**Table of change in volume per atom and density of states near the Fermi level for point defects in crystals that contain phosphorus**

For 15 point defects in crystals that contain phosphorus, the table gives the change in volume per atom and density of states near the Fermi level calculated with PBEsol in VASP 6.6.1.

```
crystal,crystal structure,defect,change in volume (%),DOS within 0.4 eV of the Fermi level (states/eV per atom)
Fe2P,P-62m,5.56% Ni,-0.073,0.94
Mn3Ni3AsP2,P-6,25% Bi,7.770,0.72
CoWP,Pnma,"Hf-doped, cell of 24 atoms",1.152,0.64
TiOsP,P-62m,16.7% Nb,0.654,0.59
In3AsP2,I4/mmm,"Zn-doped, cell of 30 atoms",-1.213,0.48
Nb4AsP3,Pmm2,"12.5% Zr, −2% biaxial strain in the (001) plane",1.696,0.44
AgAsPI,Pmm2,"Si-doped, cell of 32 atoms",-0.368,0.34
LiLaCdP2,Pmmm,25% Ga,-1.041,0.29
TaNbP2,Pmm2,"Mo-doped, cell of 32 atoms",-0.557,0.22
GaInSbP,P3m1,"Ge-doped, cell of 36 atoms",-0.595,0.20
Ga2SbP,R3m,25% Cd,2.143,0.18
InBAsP,P3m1,"S-doped, cell of 36 atoms",1.831,0.13
B4PN3,Cm,"C-doped, cell of 40 atoms",0.996,0.09
AlGaSbP,R3m,"Ge-doped, cell of 32 atoms",-1.764,0.09
LaFe4P12,Im-3,12.5% Ni,0.189,0.05
```

With 7.770 %, Mn3Ni3AsP2 with 25% Bi has the largest change in volume per atom listed, while Ge-doped AlGaSbP has the smallest at -1.764 %. Density of states near the Fermi level shows no clear dependence on change in volume per atom here.